For this entry we calculated the density of states near the Fermi level and defect formation energy of 10 point defects in crystals that contain aluminium, using PBE as implemented in VASP 6.6.1.

```
crystal      crystal structure                                                                        defect  DOS within 0.4 eV of the Fermi level (states/eV per atom)  defect formation energy (eV)
Ti2AlCu                   Pmmm                                              N interstitial, cell of 33 atoms                                                       0.92                         -2.42
Ti2AlN                P6_3/mmc                                              C interstitial, cell of 33 atoms                                                       0.48                          1.49
TiAl10Mo                  P312                             Ti-on-Al antisite (site 4 of 5), cell of 36 atoms                                                       0.47                         -0.75
Sc3Al2InSb6               P4mm                                    Al vacancy (site 1 of 2), cell of 47 atoms                                                       0.45                          0.32
Al3In                     R-3m  In-on-Al antisite, −1.5% biaxial strain in the (111) plane, cell of 36 atoms                                                       0.44                          0.53
ZnAl4Pd                   I222  Pd-on-Zn antisite, −1.2% biaxial strain in the (100) plane, cell of 24 atoms                                                       0.35                         -1.55
Al2Cu                   I4/mcm                                              H interstitial, cell of 25 atoms                                                       0.31                          0.37
Al2PtIr                 P4/mmm                                           Al-on-Pt antisite, cell of 32 atoms                                                       0.28                          1.94
Al3Pd2                   P-3m1                                           Al-on-Pd antisite, cell of 30 atoms                                                       0.22                          0.05
AlGa5P2N4                 P3m1                             Al-on-Ga antisite (site 4 of 5), cell of 36 atoms                                                       0.07                         -1.64
```

No crystal in the table has a density of states near the Fermi level above that of the N interstitial in Ti2AlCu (0.92 states/eV per atom) or below that of the Al-on-Ga antisite in AlGa5P2N4 (0.07 states/eV per atom). We see no clear connection between the density of states near the Fermi level and the defect formation energy in these crystals.